Entries: 12 crystals that contain tellurium. For each, band gap and effective hole mass as calculated with WC (GPAW 26.7.0). Relaxation was done separately, with r2SCAN.

```
crystal,structure,band gap (eV),hole mass (mₑ)
Zn3Te2Se,Imm2,0.96,0.186
InCu2BTe4,I-4,0.63,0.148
Ga4Te2Se3S,Cm,1.66,0.429
Ca4Te3Se,P-4m2,2.37,1.407
AlGaAg2Te4,I-4,0.61,0.163
Mg4Te3Se,P-4m2,2.08,0.444
Ti3Ag2P6TeO24,R3,2.06,3.508
Zn4Te3Se,P-4m2,0.96,0.180
CsAu3Te2,P-3m1,2.03,0.965
KTeCN,Pbcm,2.77,1.597
ZnPbTeSe,P3m1,0.64,0.370
Cd2Pb2Te3Se,P3m1,1.11,0.939
```

Where the effective hole mass is larger, the band gap is mostly larger too. Exception: Ti3Ag2P6TeO24 has the larger effective hole mass (3.508 mₑ vs 1.407 mₑ for Ca4Te3Se), but its band gap is smaller (2.06 eV vs 2.37 eV). Mean band gap: 0.85 eV for the 3 crystals that contain zinc, 1.70 eV for the others. Range of band gap: from 0.61 eV for AlGaAg2Te4 to 2.77 eV for KTeCN.